Calculated values of linear thermal expansion coefficient at 300 K and shear modulus for crystals that contain gold

Calculations with PET-OMAD-S in UPET 0.3.1 yield the linear thermal expansion coefficient at 300 K and shear modulus for 12 crystals that contain gold. These values make up the table.

```
crystal               linear thermal expansion at 300 K (×10⁻⁶/K)  shear modulus (GPa)
BaAuAs (P6_3/mmc)                                            15.5                   31
HfAu (P4/nmm)                                                 9.4                   65
SrAuSb (P6_3/mmc)                                            11.8                   31
Au3Pd (Cu3Au type)                                           13.2                   33
CuAuSn (I4/mmm)                                              19.5                   30
V3Au (Pm-3n)                                                  8.7                   70
Al3Ga5Au4 (P-43m)                                            13.0                   17
GaAuO2 (P6_3/mmc)                                             8.1                   61
K2AuSb (Cmcm)                                                47.0                    8
ZrInAu2 (Heusler)                                            14.3                   25
Cu6AuPd (Fm-3m)                                              15.4                   56
Ga2Au (antifluorite)                                         15.3                   12
```

At 70 GPa, the shear modulus of V3Au is the highest in the table. At the other end stands K2AuSb, with 8 GPa. On the whole, the crystals with the larger linear thermal expansion coefficient at 300 K are those with the lower shear modulus. The tendency does not hold for Cu6AuPd and Al3Ga5Au4. Although the linear thermal expansion coefficient at 300 K is larger for Cu6AuPd, at 15.4 ×10⁻⁶/K compared with 13.0 ×10⁻⁶/K, its shear modulus of 56 GPa is higher than the 17 GPa of Al3Ga5Au4. The linear thermal expansion coefficient at 300 K hardly separates Cu6AuPd (15.4 ×10⁻⁶/K) from Ga2Au (15.3 ×10⁻⁶/K). The shear modulus does, with 56 GPa against 12 GPa.